Here we list formation energy and mean nearest-neighbour distance for 11 crystals of two elements. The calculations used SCAN and were run in GPAW 26.7.0.

\begin{tabular}{lrrr}
\hline
crystal & structure & formation energy (eV/atom) & mean nearest-neighbour distance (Å) \\
\hline
LiF & rock salt & -3.15 & 2.0059 \\
ScPd3 & Cu3Au type & -0.91 & 2.8043 \\
YGa3 & Cu3Au type & -0.61 & 2.9910 \\
Nb3Ir & Pm-3n & -0.58 & 2.6350 \\
VC & rock salt & -0.52 & 2.0749 \\
Na3Sb & Fm-3m & -0.49 & 3.2230 \\
SiC & wurtzite & -0.30 & 1.8846 \\
NaAu5 & P6/mmm & -0.24 & 2.8536 \\
GeTe & rock salt & -0.04 & 2.9634 \\
MgAl & WC type & 0.04 & 2.9830 \\
AlGa & CsCl type & 0.06 & 2.7971 \\
\hline
\end{tabular}

AlGa has the highest formation energy in the table, 0.06 eV/atom. LiF has the lowest formation energy, -3.15 eV/atom. The formation energy does not follow the mean nearest-neighbour distance in any clear way in these data.